The table lists the change in volume per atom and maximum gap near the Fermi level of 13 point defects in crystals that contain oxygen, calculated with PBEsol in VASP.

```
crystal    crystal structure                                              defect  change in volume (%)  max. gap near the Fermi level (eV)
Al2O3                    R3m                          Cl-doped, cell of 35 atoms                 5.595                                3.68
HfO2                P4_2/nmc    6.25% F, +0.5% biaxial strain in the (001) plane                -0.385                                4.39
SrO                rock salt                          As-doped, cell of 32 atoms                 5.120                                1.92
SrTiO3      cubic perovskite                                            14.3% In                 3.199                                2.30
KNbO3                   Amm2      16.7% W, −1% biaxial strain in the (100) plane                -0.221                                1.51
SnSiO4                  Cmmm    12.5% F, +0.8% biaxial strain in the (001) plane                12.687                                0.48
LuGaO3                  P3m1  14.3% Zr, −3.6% biaxial strain in the (0001) plane                 3.799                                1.91
SiO2                      P1                           N-doped, cell of 24 atoms                 0.317                                3.87
Li2NbBiO6                 R3                          Mo-doped, cell of 40 atoms                -0.794                                1.46
ZrO2                P4_2/nmc                           N-doped, cell of 24 atoms                 0.672                                2.68
MgO                rock salt                                               25% F                12.452                                2.78
ZnCu2O4             I4_1/amd                          Ga-doped, cell of 28 atoms                -0.214                                0.24
K3SbO4                  P2/c                          Ba-doped, cell of 32 atoms                 3.344                                1.68
```

No clear link between change in volume per atom and maximum gap near the Fermi level appears here.